# Values of density of states near the Fermi level and Fermi velocity calculated for crystals that contain sulfur

For 9 crystals that contain sulfur, the density of states near the Fermi level and Fermi velocity given below were calculated with LDA in FLEUR MaX-R8.1. Geometries come from a separate, earlier relaxation with PBEsol. The mean atomic mass is not a calculated result but follows directly from the chemical formula.

| crystal | structure | mean atomic mass (u) | DOS within 0.2 eV of the Fermi level (states/eV per atom) | mean Fermi velocity (×10⁵ m/s) |
|---|---|---|---|---|
| Eu2TeS | P4/mmm | 115.90 | 2.0 | 0.601 |
| Fe2SeS | P-6m2 | 55.68 | 1.0 | 2.518 |
| MnCoS | half-Heusler | 48.64 | 0.6 | 2.481 |
| TiS | NiAs type | 39.96 | 0.6 | 2.755 |
| Ti2S | CdI2 type | 42.60 | 0.6 | 2.216 |
| MnHgSeS | R3m | 91.64 | 0.5 | 2.739 |
| LiNiSO | P3m1 | 28.42 | 0.5 | 3.121 |
| Ga2TeS | R-3m | 74.78 | 0.4 | 8.885 |
| Sb2CS | R3m | 71.90 | 0.3 | 7.612 |

Eu2TeS has the highest density of states near the Fermi level in the table, at 2.0 states/eV per atom, and Sb2CS the lowest, at 0.3 states/eV per atom. Ordered by density of states near the Fermi level, the crystals fall roughly into the reverse order of Fermi velocity. The trend does not hold for Fe2SeS relative to Ti2S. The density of states near the Fermi level is higher for Fe2SeS (1.0 states/eV per atom) than for Ti2S (0.6 states/eV per atom), while the Fermi velocity is higher for Fe2SeS (2.518 ×10⁵ m/s) than for Ti2S (2.216 ×10⁵ m/s).